Table: Grüneisen parameter, elastic constant C11, isotopically pure lattice thermal conductivity at 300 K and effective hole mass of crystals that contain nitrogen

This table covers 7 crystals that contain nitrogen. It shows Grüneisen parameter, elastic constant C11, isotopically pure lattice thermal conductivity at 300 K and effective hole mass. These were computed with PBEsol, using VASP 6.6.1.

| crystal | structure | Grüneisen parameter at 300 K | C11 (GPa) | lattice thermal conductivity at 300 K, single isotopes (W/(m K)) | hole mass (mₑ) |
|---|---|---|---|---|---|
| SrCN2 | R-3m | 0.84 | 86.1 | 9.5 | 0.9 |
| Ca3BiN | Pm-3m | 1.40 | 124.9 | 5.0 | 0.1 |
| MgCN2 | R-3m | 1.23 | 149.2 | 24.5 | 1.2 |
| Al2InP2N | I-4m2 | 0.64 | 177.6 | 13.9 | 0.2 |
| AlIn2N3 | P-3m1 | 2.11 | 365.9 | 7.5 | 0.6 |
| AlGa2N3 | I-4m2 | 0.82 | 376.6 | 123.5 | 0.5 |
| Al2GaN3 | P3m1 | 0.78 | 389.4 | 137.9 | 0.7 |

AlIn2N3 has the largest Grüneisen parameter, at 2.11. Al2InP2N has the smallest, at 0.64. There is a tendency here. A higher isotopically pure lattice thermal conductivity at 300 K mostly means a smaller Grüneisen parameter. The tendency does not hold for AlGa2N3 and Al2InP2N. The isotopically pure lattice thermal conductivity at 300 K is 123.5 W/(m K) for AlGa2N3 and 13.9 W/(m K) for Al2InP2N. The Grüneisen parameter is 0.82 for AlGa2N3 and 0.64 for Al2InP2N, so larger for AlGa2N3.